The minimum optical phonon frequency, density and mean nearest-neighbour distance given here for 11 crystals of space group Pnma that contain silicon are calculated values (MACE-MPA-0, MACE). The column of mean atomic masses follows from the formulas and requires no calculation of the crystals.

```json
[
  {"crystal": "TiTaSi", "min. optical phonon at Γ (cm⁻¹)": 93.72, "mean atomic mass (u)": 85.63, "density (g/cm³)": 8.819, "mean nearest-neighbour distance (Å)": 2.5793},
  {"crystal": "ZrTaSi", "min. optical phonon at Γ (cm⁻¹)": 92.05, "mean atomic mass (u)": 100.09, "density (g/cm³)": 9.306, "mean nearest-neighbour distance (Å)": 2.6657},
  {"crystal": "CoMoSi", "min. optical phonon at Γ (cm⁻¹)": 115.00, "mean atomic mass (u)": 60.99, "density (g/cm³)": 8.210, "mean nearest-neighbour distance (Å)": 2.3386},
  {"crystal": "HfTaSi", "min. optical phonon at Γ (cm⁻¹)": 81.71, "mean atomic mass (u)": 129.17, "density (g/cm³)": 12.294, "mean nearest-neighbour distance (Å)": 2.6454},
  {"crystal": "IrSi", "min. optical phonon at Γ (cm⁻¹)": 60.19, "mean atomic mass (u)": 110.15, "density (g/cm³)": 12.701, "mean nearest-neighbour distance (Å)": 2.4227},
  {"crystal": "HfNbSi", "min. optical phonon at Γ (cm⁻¹)": 81.96, "mean atomic mass (u)": 99.83, "density (g/cm³)": 9.419, "mean nearest-neighbour distance (Å)": 2.6560},
  {"crystal": "Ga2SiO5", "min. optical phonon at Γ (cm⁻¹)": 84.63, "mean atomic mass (u)": 30.94, "density (g/cm³)": 4.389, "mean nearest-neighbour distance (Å)": 1.7219},
  {"crystal": "ZrPtSi", "min. optical phonon at Γ (cm⁻¹)": 81.65, "mean atomic mass (u)": 104.80, "density (g/cm³)": 10.488, "mean nearest-neighbour distance (Å)": 2.5895},
  {"crystal": "ZnSiO3", "min. optical phonon at Γ (cm⁻¹)": 125.23, "mean atomic mass (u)": 28.29, "density (g/cm³)": 5.465, "mean nearest-neighbour distance (Å)": 1.8514},
  {"crystal": "MoSiGe", "min. optical phonon at Γ (cm⁻¹)": 109.23, "mean atomic mass (u)": 65.55, "density (g/cm³)": 7.257, "mean nearest-neighbour distance (Å)": 2.5497},
  {"crystal": "TiSi", "min. optical phonon at Γ (cm⁻¹)": 136.80, "mean atomic mass (u)": 37.98, "density (g/cm³)": 4.284, "mean nearest-neighbour distance (Å)": 2.4559}
]
```

Among the listed crystals, the minimum optical phonon frequency is highest for TiSi (136.80 cm⁻¹) and lowest for IrSi (60.19 cm⁻¹). The minimum optical phonon frequency tends to decrease as the density increases: crystals whose density is higher mostly have a lower minimum optical phonon frequency. Although the density of CoMoSi (8.210 g/cm³) is higher than that of Ga2SiO5 (4.389 g/cm³), the minimum optical phonon frequency of CoMoSi (115.00 cm⁻¹) is higher than that of Ga2SiO5 (84.63 cm⁻¹). For TiTaSi 93.72 cm⁻¹, ZrTaSi 92.05 cm⁻¹, HfTaSi 81.71 cm⁻¹, the minimum optical phonon frequency becomes smaller with each step down the group of the exchanged element.